Calculated with SevenNet-0 in SevenNet 0.13.0, the volume per atom, formation energy and density of 13 crystals of space group P2_1 that contain silicon are set out below.

| crystal | volume per atom (Å³) | formation energy (eV/atom) | density (g/cm³) |
|---|---|---|---|
| SiGeN2O | 13.205 | −1.1391 | 3.640 |
| FeNiSiGe | 11.931 | −0.3472 | 7.489 |
| CoRuSi2 | 12.058 | −0.6273 | 7.442 |
| Re2SiGe | 14.462 | −0.1123 | 13.581 |
| CoNiSi2 | 11.151 | −0.5598 | 6.470 |
| SiO2 | 15.750 | −2.8432 | 2.112 |
| CoNiSiGe | 11.801 | −0.3841 | 7.681 |
| Ni2SiGe | 12.129 | −0.3220 | 7.465 |
| CoIrSi2 | 12.413 | −0.6043 | 10.278 |
| Ru2SiGe | 14.071 | −0.5117 | 8.935 |
| TiSiO4 | 18.666 | −2.9336 | 2.075 |
| HfSiO4 | 21.538 | −3.0682 | 3.477 |
| Mg2SiSnN4 | 12.494 | −0.7750 | 4.177 |

- The formation energies and densities broadly rise together: crystals with a higher formation energy mostly show a higher density.
- The tendency does not hold for Ni2SiGe and CoIrSi2. Here the crystal with the higher formation energy, Ni2SiGe (−0.3220 eV/atom against −0.6043 eV/atom), has the lower density (7.465 g/cm³ against 10.278 g/cm³).
- The highest formation energy in the table belongs to Re2SiGe, at −0.1123 eV/atom, and the lowest to HfSiO4, at −3.0682 eV/atom.
- Averaged over the 4 crystals that contain oxygen, the formation energy is −2.4960 eV/atom. For the others the mean is −0.4715 eV/atom.

It should be borne in mind that calculations such as these do not establish whether the crystals can be made. Several exist only on paper.